### Point defects in crystals that contain sulfur: maximum gap near the Fermi level and distance to the site's neighbours

I calculated the maximum gap near the Fermi level and distance to the site's neighbours for 18 point defects in crystals that contain sulfur with r2SCAN+D3(BJ), using the unnamed code, and list the results below.

| crystal | crystal structure | defect | max. gap near the Fermi level (eV) | mean distance to neighbours (Å) |
|---|---|---|---|---|
| MoS2 | P6_3/mmc | C-doped, cell of 24 atoms | 0.31 | 2.0177 |
| ZnS | P6_3mc | W-doped, cell of 48 atoms | 1.80 | 2.3292 |
| SnS2 | Fd-3m | Ru-doped, cell of 24 atoms | 0.66 | 2.3974 |
| AlCuSeS | Cm | As-doped, −2.25% biaxial strain in the (11-20) plane, cell of 36 atoms | 0.78 | 2.3981 |
| Zn3CdS4 | P3m1 | Ga-doped, cell of 32 atoms | 1.97 | 2.4281 |
| CuSbS2 | Pnma | Pt-doped, cell of 32 atoms | 0.51 | 2.4660 |
| WS2 | P6_3/mmc | Zr-doped, cell of 24 atoms | 0.44 | 2.4942 |
| Mo2SBr2 | Cmcm | Se-doped, cell of 30 atoms | 1.04 | 2.5387 |
| CdHgTeS | P-4m2 | As-doped, cell of 32 atoms | 0.21 | 2.5698 |
| Sc2S3 | Fddd | Se-doped, cell of 40 atoms | 1.27 | 2.6640 |
| Sb2S3 | C2/m | As-doped, cell of 30 atoms | 1.22 | 2.6753 |
| InS | Pnnm | Sn-doped, cell of 32 atoms | 0.76 | 2.6782 |
| WMoSe2S2 | P3m1 | Te-doped, cell of 48 atoms | 0.69 | 2.6911 |
| Cd4Te3S | Pmm2 | Ga-doped, cell of 32 atoms | 0.92 | 2.7269 |
| W2Se3S | P3m1 | Sb-doped, cell of 24 atoms | 0.87 | 2.7432 |
| As2S3 | P2_1/c | 4.17% Br | 1.31 | 2.7797 |
| BiS2 | C2/m | Pb-doped, cell of 36 atoms | 1.23 | 2.9107 |
| Bi2Te2S | R-3m | As-doped, cell of 35 atoms | 0.62 | 2.9519 |

At the top end of maximum gap near the Fermi level is Ga-doped Zn3CdS4 with 1.97 eV. At the bottom end is As-doped CdHgTeS with 0.21 eV. There is no evident tendency linking distance to the site's neighbours and maximum gap near the Fermi level among these entries. As-doped AlCuSeS and Ga-doped Zn3CdS4 have nearly the same distance to the site's neighbours (2.3981 Å and 2.4281 Å) but clearly different maximum gap near the Fermi level (0.78 eV and 1.97 eV).